## Sheets that contain selenium: layer spacing and band gap

Calculations with PBEsol+D3(BJ) in GPAW were carried out for 6 sheets that contain selenium. The table gives the resulting layer spacing and band gap.

\begin{tabular}{lrrr}
\hline
crystal & form & layer spacing (Å) & band gap (eV) \\
\hline
GaSe & 3 layers & 7.7868 & 1.3 \\
In2SeS & turned 180°, S over Se & 8.7416 & 1.5 \\
BiSbTeSe2 & turned 180°, Se over Se & 10.5217 & 0.7 \\
Ga2TeSe & turned 180°, Se over Ga & 7.9498 & 0.9 \\
Al2SeS & 2 layers & 7.8648 & 1.5 \\
Ga2SeS & 2 layers & 7.5400 & 1.8 \\
\hline
\end{tabular}

There is a general tendency for the band gap to be smaller in crystals whose layer spacing is larger. The tendency does not hold for In2SeS and GaSe. Although the layer spacing of In2SeS is larger (8.7416 Å, compared with 7.7868 Å), its band gap of 1.5 eV is larger than the 1.3 eV of GaSe.

For the 3 entries that contain sulfur, the band gap averages 1.6 eV. The remaining entries average 1.0 eV. With values of 7.9498 Å and 7.8648 Å, Ga2TeSe and Al2SeS hardly differ in layer spacing. Their band gap, however, is 0.9 eV and 1.5 eV respectively. Of the crystals in the table, Ga2SeS has the largest band gap (1.8 eV) and BiSbTeSe2 the smallest (0.7 eV).